**A table of work function and mean nearest-neighbour distance for films with (001) faces**

Here we present work function and mean nearest-neighbour distance for 8 films with (001) faces, all calculated with PBEsol in VASP.

```
crystal      crystal structure                    film  work function (eV)  mean nearest-neighbour distance (Å)
VC(001)              rock salt                  22.6 Å                4.32                               2.0260
NiSi(001)                    –  8 Å, Ni at the surface                4.47                               2.2514
TiSi2(001)                   –  7 Å, Si at the surface                4.49                               2.4532
TaAs2(001)                C2/m                  13.5 Å                5.02                               2.5667
WMo(001)                P2_1/m                  10.3 Å                4.30                               2.5850
Zn2Au3(001)                  –  7 Å, Zn at the surface                4.11                               2.6162
Ta(001)                    bcc                   6.6 Å                3.94                               2.7657
In(001)                    bcc                   5.6 Å                4.20                               3.1992
```

As a general tendency, the work function is smaller in crystals whose mean nearest-neighbour distance is larger. TaAs2(001) and VC(001) go against this trend: TaAs2(001) has the larger mean nearest-neighbour distance of the two (2.5667 Å against 2.0260 Å), yet its work function is larger (5.02 eV against 4.32 eV). In this set, the mean nearest-neighbour distance spans 2.0260 Å (VC(001)) to 3.1992 Å (In(001)).